# Crystals with the Heusler structure compared by minimum direct gap, formation energy and lattice parameter a

Calculated with r2SCAN in GPAW, the minimum direct gap, formation energy and lattice parameter a of 13 crystals with the Heusler structure are collected in the table below.

| crystal | minimum direct gap (eV) | formation energy (eV/atom) | a (Å) |
|---|---|---|---|
| Ca2AuN | 0.780 | -0.32 | 6.719 |
| CsK2P | 1.810 | -0.32 | 8.118 |
| CsLi2Sb | 1.586 | -0.44 | 7.693 |
| CsNa2Bi | 0.653 | -0.47 | 8.210 |
| Li2TlSb | 0.488 | -0.47 | 7.043 |
| CsK2Bi | 0.998 | -0.53 | 8.783 |
| CsK2Sb | 1.618 | -0.57 | 8.627 |
| NaLi2Bi | 1.128 | -0.60 | 6.975 |
| NaLi2Sb | 2.382 | -0.69 | 6.818 |
| NaLi2As | 2.263 | -0.71 | 6.413 |
| Cs2IBr | 4.848 | -2.01 | 8.971 |
| Cs2BrCl | 5.565 | -2.18 | 8.477 |
| Cs2BrF | 5.530 | -2.33 | 8.148 |

By and large, minimum direct gap decreases as formation energy increases across these crystals. One exception: CsK2P has the higher formation energy (-0.32 eV/atom against -0.53 eV/atom for CsK2Bi), yet its minimum direct gap (1.810 eV) is larger than that of CsK2Bi (0.998 eV).